Table of gap between filled and empty levels and maximum shift of a host atom for point defects in crystals that contain magnesium

The table below lists the gap between filled and empty levels and maximum shift of a host atom of 14 point defects in crystals that contain magnesium, calculated with PBE in Quantum ESPRESSO.

| crystal | crystal structure | defect | gap between filled and empty levels (eV) | max. shift of a host atom (Å) |
|---|---|---|---|---|
| MgSiO3 | R32 | Mg vacancy, cell of 39 atoms | 0.06 | 0.353 |
| MgZn3Cd2O6 | P3m1 | Mg interstitial, cell of 37 atoms | 0.00 | 0.385 |
| Mg2SeS | R3m | Mg vacancy (next to 3 S and 1 Se), cell of 31 atoms | 0.09 | 0.327 |
| MgZnSiO4 | Imma | Si-on-Zn antisite, cell of 28 atoms | 1.71 | 2.208 |
| Mg4SiGeO8 | P3m1 | Ge-on-Mg antisite (site 1 of 2), cell of 28 atoms | 2.13 | 0.199 |
| MgHfTa2O8 | C2 | Ta vacancy (site 1 of 2), cell of 23 atoms | 0.02 | 0.461 |
| Mg2BeSeS2 | P3m1 | Mg-on-Be antisite, cell of 24 atoms | 2.59 | 0.254 |
| Mg2TiGeO6 | R3 | Mg-on-Ge antisite, cell of 40 atoms | 0.02 | 0.175 |
| Mg2Zn2CdO5 | R3m | Cd-on-Zn antisite (site 2 of 2), cell of 30 atoms | 0.45 | 0.195 |
| MgO | rock salt | Mg vacancy, cell of 53 atoms | 0.00 | 0.116 |
| MgCu2O4 | I4_1/a | Cu-on-Mg antisite, cell of 28 atoms | 0.14 | 0.130 |
| MgZnO2 | Cm | Mg vacancy (site 2 of 3), cell of 35 atoms | 0.00 | 0.243 |
| Mg2ZnCdO4 | P4/mmm | O vacancy (next to 4 Mg and 2 Zn), cell of 31 atoms | 1.39 | 0.302 |
| MgCr2O4 | spinel | Mg-on-Cr antisite, cell of 28 atoms | 0.00 | 0.099 |

For the crystals listed, the maximum shift of a host atom varies without any clear dependence on the gap between filled and empty levels. Separating the 3 crystals that contain silicon from the rest gives mean maximum shift of a host atom values of 0.920 Å and 0.244 Å respectively. At 2.208 Å, the Si-on-Zn antisite in MgZnSiO4 has the largest maximum shift of a host atom in the table, and the Mg-on-Cr antisite in MgCr2O4, at 0.099 Å, has the smallest.